Calculated band gap, density and mean nearest-neighbour distance are given for 10 crystals of space group R-3m. The calculations were done with r2SCAN+D3(BJ) in VASP.

\begin{tabular}{lrrr}
\hline
crystal & band gap (eV) & density (g/cm³) & mean nearest-neighbour distance (Å) \\
\hline
Bi2Sb2S3 & 0.000 & 6.507 & 2.8120 \\
ZnCN2 & 2.501 & 4.167 & 1.4617 \\
K3Au3Sb2 & 1.175 & 6.697 & 3.0158 \\
InSe & 0.773 & 5.415 & 2.6461 \\
MgGeN2 & 3.112 & 5.590 & 2.0669 \\
HfTe2 & 0.000 & 7.609 & 2.8785 \\
HfSe2 & 0.715 & 7.242 & 2.6627 \\
InTe & 0.634 & 5.580 & 2.8128 \\
HfS2 & 1.283 & 5.923 & 2.5345 \\
Bi8Te9 & 0.000 & 7.883 & 3.0949 \\
\hline
\end{tabular}

Down one group, with all else kept, the band gap falls step by step: HfS2 1.283 eV, HfSe2 0.715 eV, HfTe2 0.000 eV. When the crystals are compared, a larger band gap is usually matched by a smaller mean nearest-neighbour distance. K3Au3Sb2 is an exception. Its band gap is larger than that of Bi2Sb2S3 (1.175 eV against 0.000 eV). Yet its mean nearest-neighbour distance, 3.0158 Å, is larger than that of Bi2Sb2S3, 2.8120 Å. Of these crystals, 3 contain tellurium. Their mean band gap is 0.211 eV. For the others, it is 1.366 eV.